For 8 crystals of space group P-6m2 that contain tin, the table gives the maximum zone-centre phonon frequency without LO shift, Poisson's ratio, elastic constant C33 and elastic constant C13, all calculated in MACE at the MACE-MPA-0 level.

| crystal | max. phonon at Γ, no LO shift (cm⁻¹) | Poisson's ratio | C33 (GPa) | C13 (GPa) |
|---|---|---|---|---|
| InCuSn2 | 151 | 0.3864 | 56 | 41 |
| InAu6Sn | 132 | 0.4520 | 89 | 90 |
| Ni2SnBi | 207 | 0.2948 | 130 | 61 |
| Ti3Fe3Sn2 | 183 | 0.3759 | 154 | 67 |
| InCu6Sn | 196 | 0.3532 | 172 | 83 |
| Li2SnPbO4 | 574 | 0.3861 | 179 | 30 |
| Cu3Pd3Sn2 | 187 | 0.3472 | 192 | 87 |
| InNi6Sn | 239 | 0.3237 | 274 | 106 |

The highest maximum zone-centre phonon frequency without LO shift in the table belongs to Li2SnPbO4, at 574 cm⁻¹, and the lowest maximum zone-centre phonon frequency without LO shift belongs to InAu6Sn, at 132 cm⁻¹. On the whole, a higher elastic constant C33 goes along with a higher maximum zone-centre phonon frequency without LO shift in this table. Not every pair fits. The elastic constant C33 of Cu3Pd3Sn2 is higher than that of Ni2SnBi (192 GPa against 130 GPa), and still the maximum zone-centre phonon frequency without LO shift of Cu3Pd3Sn2 is lower (187 cm⁻¹ against 207 cm⁻¹).